The change in volume per atom and distance to the site's neighbours of 8 tungsten-doped crystals are given below. These values come from calculations with MACE-MPA-0 in MACE.

```
crystal   crystal structure                     defect  change in volume (%)  mean distance to neighbours (Å)
ZrNi                   Cmcm  W-doped, cell of 24 atoms                  -2.2                            2.598
Cu3SbSe4              I-42m  W-doped, cell of 32 atoms                  -1.4                            2.406
TiH               rock salt  W-doped, cell of 32 atoms                  -0.6                            2.053
Nb4N3                I4/mmm  W-doped, cell of 35 atoms                  -0.4                            2.194
MoC                 WC type  W-doped, cell of 36 atoms                   0.0                            2.186
TaNbO5                 Immm  W-doped, cell of 28 atoms                   0.1                            1.989
TaAlN2O                  Cc  W-doped, cell of 30 atoms                   0.6                            1.884
TiCrC2                 R-3m  W-doped, cell of 28 atoms                   2.2                            2.103
```

- For W-doped TiCrC2 the change in volume per atom is 2.2 %, the largest value in the table. For W-doped ZrNi it is -2.2 %, the smallest value.
- The distance to the site's neighbours and the change in volume per atom are roughly opposed here. A larger distance to the site's neighbours generally comes with a smaller change in volume per atom.
- W-doped MoC and W-doped TiH run against this tendency. Although W-doped MoC has the larger distance to the site's neighbours (2.186 Å, compared with 2.053 Å for W-doped TiH), its change in volume per atom of 0.0 % is larger than the -0.6 % of W-doped TiH.